### Calculated change in volume per atom and distance to the site's neighbours of point defects in crystals that contain germanium

This report covers 8 point defects in crystals that contain germanium. Their change in volume per atom and distance to the site's neighbours were obtained from GFN1-xTB calculations carried out in tblite 0.8.0 and are given in the following table.

```
crystal,crystal structure,defect,change in volume (%),mean distance to neighbours (Å)
Si5Ge4Sn3,P3m1,16.7% Ga,-0.82,2.558
SiGe2Sn,R3m,"Bi-doped, cell of 32 atoms",0.52,2.714
Si7Ge3,Imm2,14.3% Ga,3.74,2.551
Ge,diamond,"Si-doped, cell of 54 atoms",-0.20,2.489
Si14GeSn,P-42m,"As-doped, cell of 32 atoms",-0.44,2.461
GeSn,Pm,6.25% P,-0.60,2.556
Ge7Sn,Amm2,3.57% As,0.14,2.575
SiGe4,I-4m2,6.25% Al,0.98,2.508
```

A comparison of distance to the site's neighbours and change in volume per atom across the table reveals no clear trend.